The table below lists electron affinity and band gap for 10 films with (11-20) faces, calculated with MS2 in VASP. Geometries come from an earlier relaxation with PBE.

```
crystal          crystal structure    film  electron affinity (eV)  band gap (eV)
InN(11-20)                wurtzite   7.1 Å                   4.829          0.574
CaCd2As2(11-20)              P-3m1   8.9 Å                   3.774          0.581
GeTe(11-20)                    R3m  12.7 Å                   4.206          0.679
NaAuTe(11-20)             P6_3/mmc   4.7 Å                   3.089          0.697
Cd5Se2S3(11-20)                R3m   4.3 Å                   3.792          2.272
Al5As4P(11-20)                 R3m   4.0 Å                   3.642          2.356
AlBiO3(11-20)                  R3c  10.8 Å                   3.404          2.417
LaAuO2(11-20)                 R-3m   7.8 Å                   1.819          2.613
YScO3(11-20)                  P3m1   7.1 Å                   1.447          3.118
Mg3Se2S(11-20)                P3m1   8.3 Å                   3.067          3.397
```

- Mg3Se2S(11-20) has the largest band gap, 3.397 eV, and InN(11-20) the smallest, 0.574 eV.
- The table shows a tendency for band gap to be smaller where electron affinity is larger.
- The tendency does not hold for Al5As4P(11-20) and NaAuTe(11-20). With electron affinity values of 3.642 eV and 3.089 eV, the band gap of Al5As4P(11-20) is larger: 2.356 eV against 0.697 eV.
- The 3 crystals that contain oxygen have a mean band gap of 2.716 eV. The others average 1.508 eV.
- The electron affinity of NaAuTe(11-20) is 3.089 eV, close to 3.067 eV for Mg3Se2S(11-20). Their band gap values, 0.697 eV and 3.397 eV, are clearly apart.